## Computed electron affinity, minimum direct gap and ionisation energy of selected films with (001) faces that contain oxygen

Listed here are the electron affinity, minimum direct gap and ionisation energy of 7 films with (001) faces that contain oxygen, as obtained from PBE0@PBE calculations run in GPAW. Structural relaxation was done beforehand, with PBE.

```
crystal      crystal structure    film  electron affinity (eV)  minimum direct gap (eV)  ionisation energy (eV)
SiO2(001)             P4_12_12   7.1 Å                   3.701                     6.23                   9.918
GeO2(001)                 Pbcn   7.3 Å                   4.559                     4.55                   9.105
ZnP2O6(001)               C2/c   9.5 Å                   3.873                     5.18                   9.047
YNbO4(001)                P2/c   8.0 Å                   2.530                     6.34                   8.790
SrMoO4(001)             I4_1/a   6.1 Å                   2.312                     6.39                   8.704
Li2CO3(001)               C2/c  11.5 Å                   0.402                     7.67                   7.924
NaLuO2(001)           I4_1/amd  10.1 Å                   0.979                     5.18                   6.139
```

Crystals with a larger minimum direct gap mostly have a smaller electron affinity. One exception is YNbO4(001). Its minimum direct gap is larger than that of NaLuO2(001) (6.34 eV against 5.18 eV), and still its electron affinity, at 2.530 eV, is larger than that of NaLuO2(001), at 0.979 eV.